Density and elastic constant C12 for a set of crystals that contain palladium

This table covers 13 crystals that contain palladium. The density and elastic constant C12 shown for each were calculated with PET-OMat-S, with UPET 0.3.1 as the code.

| crystal | density (g/cm³) | C12 (GPa) |
|---|---|---|
| Al2PdSi2 (P-3m1) | 4.1 | 68 |
| CaPd (CsCl type) | 5.5 | 51 |
| LiY3Cd2Pd2 (R-3m) | 6.1 | 57 |
| Al4PdIr (P4/mmm) | 6.4 | 31 |
| PdRuSi2 (P4/mmm) | 8.1 | 118 |
| In2Ni2Pd (P3m1) | 8.9 | 104 |
| Co3Pd (R-3m) | 9.7 | 134 |
| Cu3Pd (Cu3Au type) | 9.7 | 134 |
| Fe2Co3Pd3 (P4mm) | 9.8 | 99 |
| CrPd4 (I4/m) | 10.6 | 93 |
| FePd3 (Cu3Au type) | 10.6 | 120 |
| NiPd2IrGe2 (P-4m2) | 11.3 | 132 |
| PdRu3 (Cu3Au type) | 12.1 | 186 |

Of all the crystals listed, PdRu3 has the highest density at 12.1 g/cm³, while Al2PdSi2 has the lowest at 4.1 g/cm³. Crystals with a higher elastic constant C12 tend to have a higher density as well, though not in every case. For Al2PdSi2 against Al4PdIr it works the other way: the higher elastic constant C12 belongs to Al2PdSi2 (68 GPa against 31 GPa), but the density of Al2PdSi2 is lower (4.1 g/cm³ against 6.4 g/cm³).